**Computed maximum zone-centre phonon frequency without LO shift, bulk modulus and minimum optical phonon frequency for crystals of space group I-4m2**

We ran PET-MAD-S 1.6 in UPET on 11 crystals of space group I-4m2. What came out is the maximum zone-centre phonon frequency without LO shift, bulk modulus and minimum optical phonon frequency you see in the table.

```
crystal    max. phonon at Γ, no LO shift (cm⁻¹)  bulk modulus (GPa)  min. optical phonon at Γ (cm⁻¹)
LiTa2SbN4                                554.70                 207                              101
AlGa2P3                                  442.08                  79                               99
Al5As2P3                                 475.39                  74                               81
In2CuPS2                                 336.76                  68                               59
AlGa2SbP2                                413.07                  68                               74
AlIn2Sb2N                                379.91                  65                               45
Si3GeSn2                                 368.51                  64                               72
In5As4P                                  301.47                  57                               43
MgHg4S5                                  346.16                  55                               19
Mg5TeSe4                                 325.79                  45                               49
MgZn4Te5                                 301.09                  44                               39
```

The bulk modulus runs from 44 GPa for MgZn4Te5 up to 207 GPa for LiTa2SbN4. Put the bulk modulus next to the maximum zone-centre phonon frequency without LO shift. Mostly, when one goes up, so does the other. The trend isn't perfect. Compare In2CuPS2 with Si3GeSn2. Bulk modulus: 68 GPa and 64 GPa. Maximum zone-centre phonon frequency without LO shift: 336.76 cm⁻¹ and 368.51 cm⁻¹. So In2CuPS2 has the higher bulk modulus, but its maximum zone-centre phonon frequency without LO shift is lower. Mean bulk modulus: 113 GPa for the 3 crystals that contain antimony, 61 GPa for the others.